Calculated density and formation energy for crystals that contain bismuth

The table lists 14 crystals that contain bismuth with their density and formation energy, calculated with PBE+D3 in GPAW. The mean atomic mass was obtained from the chemical formula rather than from the calculations.

| crystal | structure | density (g/cm³) | mean atomic mass (u) | formation energy (eV/atom) |
|---|---|---|---|---|
| K3Bi | Fm-3m | 3.392 | 81.6 | -0.3778 |
| RbK2Bi | Heusler | 3.744 | 93.2 | -0.3900 |
| Rb2KBi | F-43m | 3.972 | 104.8 | -0.3665 |
| Rb3Bi | Fm-3m | 4.178 | 116.3 | -0.3479 |
| MgZnBiI | P3m1 | 4.934 | 106.4 | -0.2075 |
| Al2BiAs | P3m1 | 5.089 | 84.5 | -0.1302 |
| BiI3 | R-3 | 5.572 | 147.4 | -0.7699 |
| AlInBiAs | P3m1 | 5.839 | 106.4 | -0.0522 |
| Ga4Bi2SbP | I-42m | 6.221 | 106.2 | -0.1119 |
| BiSb | zinc blende | 6.232 | 165.4 | 0.3020 |
| BiSb | wurtzite | 6.637 | 165.4 | 0.1676 |
| BiSb | R3m | 8.293 | 165.4 | -0.0123 |
| BiSb | rock salt | 8.601 | 165.4 | 0.0397 |
| Bi2SeO2 | I4/mmm | 9.430 | 105.8 | -0.9942 |

Comparing any two crystals, the one with the higher mean atomic mass usually has the higher formation energy too. For BiI3 and Al2BiAs, the mean atomic mass is 147.4 u and 84.5 u, and the formation energy is -0.7699 eV/atom and -0.1302 eV/atom. Here the crystal with the higher mean atomic mass has the lower formation energy, against the tendency.

The highest formation energy belongs to BiSb (zinc blende), at 0.3020 eV/atom. The lowest belongs to Bi2SeO2, at -0.9942 eV/atom. Although the mean atomic mass of AlInBiAs (106.4 u) is close to that of Bi2SeO2 (105.8 u), their formation energies differ clearly: -0.0522 eV/atom against -0.9942 eV/atom.